Point defects in crystals that contain sulfur and their calculated maximum gap near the Fermi level, change in volume per atom and distance to the site's neighbours

Listed below are the calculated maximum gap near the Fermi level, change in volume per atom and distance to the site's neighbours of 10 point defects in crystals that contain sulfur. All values come from PBE+D3 calculations carried out in CP2K.

<table>
<tr><th>crystal</th><th>crystal structure</th><th>defect</th><th>max. gap near the Fermi level (eV)</th><th>change in volume (%)</th><th>mean distance to neighbours (Å)</th></tr>
<tr><td>Sn2SeS3</td><td>C2/m</td><td>8.33% As</td><td>0.254</td><td>0.7</td><td>2.76</td></tr>
<tr><td>Sb2Te2S</td><td>P1</td><td>Bi-doped, cell of 30 atoms</td><td>0.298</td><td>1.1</td><td>2.84</td></tr>
<tr><td>Sb2S3</td><td>R-3m</td><td>As-doped, −0.5% biaxial strain in the (0001) plane, cell of 35 atoms</td><td>0.381</td><td>-0.5</td><td>2.86</td></tr>
<tr><td>GaInS2</td><td>R3m</td><td>Zn-doped, cell of 28 atoms</td><td>0.657</td><td>-1.0</td><td>2.45</td></tr>
<tr><td>K2SnAs2S6</td><td>P-3</td><td>5.56% Cl</td><td>0.731</td><td>2.3</td><td>2.77</td></tr>
<tr><td>CuBS2</td><td>I-42d</td><td>Ge-doped, cell of 32 atoms</td><td>0.847</td><td>5.0</td><td>2.36</td></tr>
<tr><td>Bi2Sb2Se3S3</td><td>Pm</td><td>8.33% P</td><td>0.964</td><td>-0.8</td><td>2.70</td></tr>
<tr><td>HgS</td><td>P3_221</td><td>Zn-doped, cell of 24 atoms</td><td>0.976</td><td>-2.0</td><td>2.34</td></tr>
<tr><td>Cu3AsS4</td><td>Pmn2_1</td><td>Cl-doped, cell of 32 atoms</td><td>1.033</td><td>1.3</td><td>2.49</td></tr>
<tr><td>ZnS</td><td>zinc blende</td><td>6.25% P</td><td>1.970</td><td>0.2</td><td>2.30</td></tr>
</table>

The distance to the site's neighbours is largest for As-doped Sb2S3, at 2.86 Å, and smallest for ZnS with 6.25% P, at 2.30 Å. As a general tendency, the distance to the site's neighbours is smaller where the maximum gap near the Fermi level is larger. One exception concerns As-doped Sb2S3 and Sn2SeS3 with 8.33% As. The maximum gap near the Fermi level is larger for As-doped Sb2S3 (0.381 eV) than for Sn2SeS3 with 8.33% As (0.254 eV), while the distance to the site's neighbours of As-doped Sb2S3, at 2.86 Å, is larger than that of Sn2SeS3 with 8.33% As, at 2.76 Å. Separating the 3 crystals that contain antimony from the rest gives a mean distance to the site's neighbours of 2.80 Å for the former and 2.50 Å for the latter.